The table lists the mean nearest-neighbour distance and ionisation energy of 9 films with (110) faces. All values were calculated with LDA in VASP.

```
crystal           crystal structure                     film  mean nearest-neighbour distance (Å)  ionisation energy (eV)
ScAlN2(110)                       –   8 Å, Sc at the surface                                 2.05                   3.827
Na2S(110)              antifluorite                    6.8 Å                                 2.70                   4.729
CsSc3Au2Te6(110)               C2/m                   12.0 Å                                 2.80                   4.980
GaCuSe2(110)                  I-42d                    7.8 Å                                 2.33                   5.330
AgInTe2(110)                  I-42d                    6.7 Å                                 2.70                   5.372
Mg3ZnS4(110)                 P4/mmm                   10.2 Å                                 2.47                   5.466
BaPbTe2(110)                      –  10 Å, Pb at the surface                                 3.18                   5.506
ZnSe(110)               zinc blende                    9.8 Å                                 2.38                   5.806
SiO2(110)                  P4_12_12                   10.5 Å                                 1.60                   6.737
```

Across these crystals, the ionisation energy and the mean nearest-neighbour distance varied without any clear relation to each other. Mg3ZnS4(110) and BaPbTe2(110) showed that a similar ionisation energy (5.466 eV against 5.506 eV) need not mean a similar mean nearest-neighbour distance: they had 2.47 Å and 3.18 Å. BaPbTe2(110) came out with the largest mean nearest-neighbour distance (3.18 Å), while SiO2(110) had the smallest (1.60 Å).